Calculated density, formation energy and minimum direct gap for crystals that contain selenium

Below are 11 crystals that contain selenium with their density, formation energy and minimum direct gap. All values were calculated in the unnamed plane-wave code at the PBEsol level.

| crystal | structure | density (g/cm³) | formation energy (eV/atom) | minimum direct gap (eV) |
|---|---|---|---|---|
| Ca3SiSe | P3m1 | 2.732 | −0.828 | 0.74 |
| MgZn4SeS4 | R3m | 4.001 | −0.902 | 1.59 |
| BaNa2SiSe4 | I-42m | 4.003 | −1.164 | 2.18 |
| Cd5SeS4 | R3m | 5.039 | −0.624 | 0.66 |
| Cd5Se2S3 | Cm | 5.212 | −0.610 | 0.72 |
| Zn4CdSe4S | Imm2 | 5.265 | −0.664 | 1.06 |
| Zn3Te2Se | P3m1 | 5.639 | −0.467 | 0.54 |
| AlAgSe2 | P3m1 | 5.825 | −0.527 | 1.01 |
| Zn7HgTe2Se6 | Amm2 | 5.894 | −0.530 | 0.62 |
| GaAgTeSe | I2_12_12_1 | 5.913 | −0.305 | 0.23 |
| Bi4Te3Se3 | Pm | 7.867 | −0.254 | 0.70 |

In crystals whose minimum direct gap is larger, the formation energy is mostly lower. The trend fails for AlAgSe2 and Cd5SeS4. Although the minimum direct gap of AlAgSe2 is larger (1.01 eV, against 0.66 eV), its formation energy is higher, at −0.527 eV/atom against −0.624 eV/atom. For the 4 entries that contain tellurium, the mean minimum direct gap comes to 0.52 eV, against 1.14 eV for the others.